The Fermi velocity and density of states near the Fermi level given here for 12 crystals of the CsCl type came from PBEsol calculations run in PySCF. The mean atomic mass was worked out from the formula and was not part of the computed results.

\begin{tabular}{lrrr}
\hline
crystal & mean atomic mass (u) & mean Fermi velocity (×10⁵ m/s) & DOS within 0.2 eV of the Fermi level (states/eV per atom) \\
\hline
ZrOs & 141 & 9.62 & 0.20 \\
ZnAu & 131 & 14.70 & 0.23 \\
CoPt & 127 & 2.50 & 1.60 \\
MnAu & 126 & 6.73 & 0.55 \\
TiAu & 122 & 2.81 & 1.32 \\
TmZn & 117 & 0.65 & 5.58 \\
LiPb & 107 & 14.25 & 0.33 \\
LaZn & 102 & 4.49 & 0.97 \\
YCd & 101 & 3.14 & 1.11 \\
ZnCd & 89 & 14.38 & 0.36 \\
MgCd & 68 & 12.72 & 0.33 \\
MgSc & 35 & 3.27 & 1.16 \\
\hline
\end{tabular}

Where the density of states near the Fermi level was higher, the Fermi velocity was mostly lower. ZnCd and ZrOs did not fit this. The density of states near the Fermi level of ZnCd was higher (0.36 states/eV per atom against 0.20 states/eV per atom), but its Fermi velocity, 14.38 ×10⁵ m/s, was higher than the 9.62 ×10⁵ m/s of ZrOs. The Fermi velocity ranged from 0.65 ×10⁵ m/s for TmZn to 14.70 ×10⁵ m/s for ZnAu.